Tin-doped crystals, computed change in volume per atom, substitution energy and distance to the site's neighbours

Calculated values of change in volume per atom, substitution energy and distance to the site's neighbours for 18 tin-doped crystals follow. Method: SevenNet-0+D3(BJ). Program: SevenNet 0.13.0.

| crystal | crystal structure | defect | change in volume (%) | substitution energy (eV) | mean distance to neighbours (Å) |
|---|---|---|---|---|---|
| Al2SiO5 | Pnnm | Sn-doped, cell of 32 atoms | 4.78 | 5.85 | 2.036 |
| MgZnO2 | P-4m2 | Sn-doped, cell of 32 atoms | 3.34 | 1.44 | 2.242 |
| CdP2 | Pna2_1 | Sn-doped, cell of 24 atoms | 2.90 | 0.76 | 2.518 |
| MgAl2C2 | P-3m1 | Sn-doped, cell of 30 atoms | 2.56 | 2.24 | 2.172 |
| WMoTe2SeS | Cm | Sn-doped, cell of 24 atoms | 2.03 | 1.49 | 2.827 |
| LaSc2AlO6 | R3 | Sn-doped, cell of 40 atoms | 1.94 | 3.69 | 2.122 |
| HfTi3O8 | P2 | Sn-doped, cell of 24 atoms | 1.93 | 4.03 | 2.085 |
| GaIn2Sb3 | Imm2 | Sn-doped, cell of 30 atoms | 1.75 | 0.35 | 2.877 |
| AlGaIn2P4 | P3m1 | Sn-doped, cell of 32 atoms | 1.48 | 0.95 | 2.560 |
| Ga2TeSe | R3m | Sn-doped, cell of 28 atoms | 1.16 | 0.30 | 2.698 |
| Al4As3P | P-43m | Sn-doped, cell of 32 atoms | 1.16 | 0.89 | 2.602 |
| WS2 | P6_3/mmc | Sn-doped, cell of 24 atoms | 0.30 | 2.03 | 2.746 |
| Sc2InN3 | P-3m1 | Sn-doped, cell of 36 atoms | 0.08 | 0.52 | 2.222 |
| BiSBr | Pnma | Sn-doped, cell of 24 atoms | 0.02 | 0.08 | 2.864 |
| SbTe | P-3m1 | Sn-doped, cell of 48 atoms | 0.00 | −0.35 | 3.109 |
| In3SbAs2 | I-4m2 | Sn-doped, cell of 30 atoms | −0.09 | 0.31 | 2.752 |
| AlGaIn2N4 | I-4 | Sn-doped, cell of 32 atoms | −0.18 | −0.18 | 2.115 |
| Bi3SbTe3Se3 | Cm | Sn-doped, cell of 30 atoms | −0.54 | −0.11 | 3.037 |

Where the substitution energy is higher, the change in volume per atom is usually larger too. Compare Sn-doped HfTi3O8 and Sn-doped MgZnO2: substitution energy 4.03 eV against 1.44 eV, change in volume per atom 1.93 % against 3.34 %. Despite the higher substitution energy, Sn-doped HfTi3O8 has the smaller change in volume per atom. Of the listed crystals, 4 contain oxygen. Their mean substitution energy is 3.75 eV, against 0.66 eV for the remainder.